I calculated the volume per atom and lattice parameter c for 6 crystals of space group Pmmn with RPBE, using SIESTA 5.4.2, and put the results in the table below.

| crystal | volume per atom (Å³) | c (Å) |
|---|---|---|
| OsB2 | 9.3 | 4.0968 |
| ReB2 | 9.3 | 4.1286 |
| Ni3Mo | 12.1 | 4.4855 |
| NiSi | 11.9 | 4.7697 |
| TiNiSi2 | 13.7 | 4.9282 |
| CuAg2Sn | 18.7 | 5.3175 |

There is a general tendency for the lattice parameter c to be larger where the volume per atom is larger, with some exceptions. One exception is Ni3Mo compared with NiSi: the volume per atom of Ni3Mo is larger (12.1 Å³ against 11.9 Å³), but its lattice parameter c is smaller, at 4.4855 Å against 4.7697 Å.